Calculations with FLEUR MaX-R8.1 at the PBE level have now been completed for 7 crystals of the Cu3Au type, and the table gives their Fermi velocity, degree of spin polarisation near the Fermi level and net spin moment per atom.

| crystal | mean Fermi velocity (×10⁵ m/s) | degree of spin polarisation (%) | net moment per atom (μB) |
|---|---|---|---|
| VPd3 | 2.2 | 87.96 | 0.3 |
| Fe3Si | 2.4 | 61.30 | 1.6 |
| Fe3Ge | 2.6 | 53.10 | 1.6 |
| Mn3Ge | 1.9 | 49.02 | 1.3 |
| Fe3Sn | 3.0 | 19.92 | 1.7 |
| Mn3Pt | 3.6 | 16.04 | 0.6 |
| CrAl3 | 5.8 | 3.10 | 0.7 |

Where the degree of spin polarisation near the Fermi level is higher, the Fermi velocity is usually lower. The trend does not hold for Fe3Si and Mn3Ge. Although Fe3Si has the higher degree of spin polarisation near the Fermi level (61.30 % against 49.02 %), its Fermi velocity is higher: 2.4 ×10⁵ m/s against 1.9 ×10⁵ m/s. Along Fe3Si 2.4 ×10⁵ m/s, Fe3Ge 2.6 ×10⁵ m/s, Fe3Sn 3.0 ×10⁵ m/s, one element is replaced by the next one down its group, and the Fermi velocity goes up at each step. Ranked by Fermi velocity, CrAl3 stands at the top with 5.8 ×10⁵ m/s and Mn3Ge at the bottom with 1.9 ×10⁵ m/s.